Table of minimum optical phonon frequency, elastic constant C33 and shear modulus for crystals that contain copper

Listed here are the minimum optical phonon frequency, elastic constant C33 and shear modulus of 10 crystals that contain copper, each value calculated with PBEsol in the unnamed plane-wave code.

| crystal | structure | min. optical phonon at Γ (cm⁻¹) | C33 (GPa) | shear modulus (GPa) |
|---|---|---|---|---|
| Cu3AuSn4 | P-3m1 | 58.2 | 176.27 | 38.7 |
| ZnCuAgSiS4 | I-4 | 61.4 | 108.52 | 28.4 |
| Al3NiCu | P3m1 | 166.5 | 294.23 | 87.7 |
| Al2CuAu | P3m1 | 72.7 | 221.06 | 25.9 |
| TiCu | P4/mmm | 202.1 | 209.50 | 27.5 |
| InCuSn2 | P4/mmm | -50.2 | 63.48 | 6.6 |
| TaCuW2 | P4mm | 115.9 | 359.44 | 107.0 |
| AlNiCu | P3m1 | 111.7 | 306.33 | 59.3 |
| Al6CoNiCu2 | P3m1 | 102.9 | 295.99 | 88.4 |
| Na2LiCuTe2 | P-6m2 | 48.7 | 25.26 | 17.7 |

In most pairs of crystals, the one with the higher elastic constant C33 also has the higher shear modulus. I note Al2CuAu and Cu3AuSn4 as one departure from the rule. The elastic constant C33 of Al2CuAu (221.06 GPa) is higher than that of Cu3AuSn4 (176.27 GPa), and still its shear modulus, 25.9 GPa, is lower than 38.7 GPa. The shear modulus of TaCuW2, 107.0 GPa, is the highest in the table, and that of InCuSn2, 6.6 GPa, is the lowest.

Where the table gives a phonon frequency below zero, the frequency is in fact imaginary. I take this to mean that the structure is not stable in this form. I cannot tell from these calculations whether every crystal listed here can be made. Some are known only on paper.